Crystals that contain zirconium and their band gap, effective hole mass and formation energy

We calculated the band gap, effective hole mass and formation energy of 10 crystals that contain zirconium with r2SCAN+D3(BJ) in GPAW. The results are collected in the table below. Only the mean atomic mass does not come from the calculations. It is computed from the formula.

| crystal | mean atomic mass (u) | band gap (eV) | hole mass (mₑ) | formation energy (eV/atom) |
|---|---|---|---|---|
| ZrMo2O8 (P-3m1) | 37.4 | 3.6 | 2.9 | -2.556 |
| ZrHfSn2S8 (Pm) | 63.6 | 1.3 | 0.8 | -1.225 |
| ZrHfSnS6 (P3m1) | 64.5 | 1.3 | 0.9 | -1.467 |
| ZrPt3S8 (P-3m1) | 77.7 | 1.0 | 1.9 | -0.781 |
| Zr2PtSnS8 (C2/m) | 62.7 | 1.0 | 0.7 | -1.141 |
| Zr3Se2S4 (P-1) | 62.2 | 0.9 | 0.7 | -1.791 |
| ZrHf3Se3S5 (Pm) | 85.3 | 0.9 | 0.3 | -1.772 |
| ZrHf3Se8 (C2/m) | 104.9 | 0.7 | 0.5 | -1.568 |
| ZrHfSnSe6 (P3m1) | 95.8 | 0.7 | 0.3 | -1.195 |
| ZrPtSn2Se8 (P2/m) | 96.3 | 0.5 | 0.5 | -0.677 |

In general, the effective hole mass is larger where the band gap is larger, although there are exceptions. The tendency does not hold for ZrHfSn2S8 and ZrPt3S8. For ZrHfSn2S8, the band gap is 1.3 eV and the effective hole mass is 0.8 mₑ. For ZrPt3S8, they are 1.0 eV and 1.9 mₑ. So ZrHfSn2S8 has the larger band gap but the smaller effective hole mass. Likewise, ZrHf3Se3S5 does not follow the tendency when set against ZrHf3Se8. With 0.9 eV, ZrHf3Se3S5 has the larger band gap, while ZrHf3Se8 has 0.7 eV. The effective hole mass of ZrHf3Se3S5, however, is smaller: 0.3 mₑ, where ZrHf3Se8 has 0.5 mₑ.